**Crystals of four elements compared by band gap on the k-point mesh, maximum atomic spin moment and formation energy**

For 14 crystals of four elements, the table gives the band gap on the k-point mesh, maximum atomic spin moment and formation energy as calculated with PBE+U in VASP 6.6.1. A gap below 0.1 eV counts as zero. The mean atomic mass does not come from the calculations. It follows from the formula.

```json
[
  {"crystal": "BaTiFe2O6", "structure": "R-3c", "mean atomic mass (u)": 39.3, "gap on the k-point mesh (eV)": 2.71, "max. spin moment of an atom (μB)": 4.2, "formation energy (eV/atom)": -2.571},
  {"crystal": "LiVCoO4", "structure": "Imma", "mean atomic mass (u)": 25.8, "gap on the k-point mesh (eV)": 2.14, "max. spin moment of an atom (μB)": 2.7, "formation energy (eV/atom)": -2.135},
  {"crystal": "K2V2Al2O7", "structure": "Cm", "mean atomic mass (u)": 26.6, "gap on the k-point mesh (eV)": 1.74, "max. spin moment of an atom (μB)": 1.8, "formation energy (eV/atom)": -2.562},
  {"crystal": "FeAgGeO4", "structure": "P6_222", "mean atomic mass (u)": 42.9, "gap on the k-point mesh (eV)": 1.72, "max. spin moment of an atom (μB)": 4.2, "formation energy (eV/atom)": -1.503},
  {"crystal": "Ti2Mn3CoO8", "structure": "I2_12_12_1", "mean atomic mass (u)": 32.0, "gap on the k-point mesh (eV)": 1.56, "max. spin moment of an atom (μB)": 4.6, "formation energy (eV/atom)": -2.552},
  {"crystal": "Cs2V2Cr2O9", "structure": "P1", "mean atomic mass (u)": 41.0, "gap on the k-point mesh (eV)": 1.39, "max. spin moment of an atom (μB)": 3.0, "formation energy (eV/atom)": -2.240},
  {"crystal": "Cs2RbCrO3", "structure": "P2_1/c", "mean atomic mass (u)": 64.5, "gap on the k-point mesh (eV)": 1.22, "max. spin moment of an atom (μB)": 2.9, "formation energy (eV/atom)": -1.669},
  {"crystal": "MnTl3Ag2F9", "structure": "Pmc2_1", "mean atomic mass (u)": 70.3, "gap on the k-point mesh (eV)": 0.64, "max. spin moment of an atom (μB)": 3.2, "formation energy (eV/atom)": -2.025},
  {"crystal": "CoCuGeO4", "structure": "Imma", "mean atomic mass (u)": 37.0, "gap on the k-point mesh (eV)": 0.00, "max. spin moment of an atom (μB)": 2.5, "formation energy (eV/atom)": -1.514},
  {"crystal": "CaEu2Al3Si3", "structure": "P6_3/mmc", "mean atomic mass (u)": 56.6, "gap on the k-point mesh (eV)": 0.00, "max. spin moment of an atom (μB)": 6.7, "formation energy (eV/atom)": -0.426},
  {"crystal": "Eu3Pd7BC", "structure": "P6_3/mmc", "mean atomic mass (u)": 102.0, "gap on the k-point mesh (eV)": 0.00, "max. spin moment of an atom (μB)": 6.8, "formation energy (eV/atom)": -0.419},
  {"crystal": "BaLu2Ni2O7", "structure": "C2/m", "mean atomic mass (u)": 59.7, "gap on the k-point mesh (eV)": 0.00, "max. spin moment of an atom (μB)": 1.5, "formation energy (eV/atom)": -2.618},
  {"crystal": "Gd3MnFeC6", "structure": "P6_3/m", "mean atomic mass (u)": 59.5, "gap on the k-point mesh (eV)": 0.00, "max. spin moment of an atom (μB)": 6.9, "formation energy (eV/atom)": -0.216},
  {"crystal": "Gd3Ni7BC", "structure": "P6_3/mmc", "mean atomic mass (u)": 75.5, "gap on the k-point mesh (eV)": 0.00, "max. spin moment of an atom (μB)": 7.0, "formation energy (eV/atom)": -0.328}
]
```

- Gd3MnFeC6 has the highest formation energy in the table, -0.216 eV/atom, and BaLu2Ni2O7 has the lowest formation energy, -2.618 eV/atom.
- Where the maximum atomic spin moment is larger, the formation energy tends to be higher too.
- BaTiFe2O6 and CoCuGeO4 break the tendency. The maximum atomic spin moment is larger for BaTiFe2O6 (4.2 μB, against 2.5 μB), while the formation energy is lower for BaTiFe2O6 (-2.571 eV/atom, against -1.514 eV/atom).
- The trend fails for Ti2Mn3CoO8 and Cs2RbCrO3 too. Here Ti2Mn3CoO8 carries the larger maximum atomic spin moment (4.6 μB against 2.9 μB), while the formation energy of Ti2Mn3CoO8, -2.552 eV/atom, is lower than the -1.669 eV/atom of Cs2RbCrO3.
- The 3 crystals that contain carbon have a mean formation energy of -0.321 eV/atom, while the others average -1.983 eV/atom.